### How crystals that contain copper compare in net spin moments per atom

None of the numbers below were measured. The net spin moments per atom of these 9 crystals that contain copper were calculated with PW91 in SIESTA 5.4.2. The crystal structures were relaxed beforehand with PBEsol, a different method from the one used for these values. Mean atomic masses need no calculations of this kind, since the formula fixes them.

```
crystal            net moment per atom (μB)  mean atomic mass (u)
Mn2Cu2PbAs (P4mm)                       1.3                    87
HfCo2Cu (P3m1)                          0.8                    90
MgCdCuO3 (P3m1)                         0.0                    41
Mn2Cu2BiAs (P4mm)                       1.4                    87
Co2CuW (P3m1)                           0.6                    91
CuH2SO5 (P-1)                           0.0                    20
MgAl4CuO8 (F-43m)                       0.1                    23
Ni2Cu3 (C2/m)                           0.0                    62
In2CuSnO6 (P-6m2)                       0.0                    51
```

The net spin moment per atom generally follows the mean atomic mass. Crystals with a higher mean atomic mass mostly show a larger net spin moment per atom, even if not all of them do. Compare Co2CuW with Mn2Cu2BiAs. Co2CuW has a higher mean atomic mass, 91 u against 87 u, and still its net spin moment per atom, at 0.6 μB, is smaller than that of Mn2Cu2BiAs, at 1.4 μB. Averaged over the 4 crystals that contain oxygen, the net spin moment per atom is 0.0 μB. Averaged over all the others, it is 0.8 μB.

Keep in mind that some of these crystals exist only on paper, and calculations like these cannot show whether all of them can be made.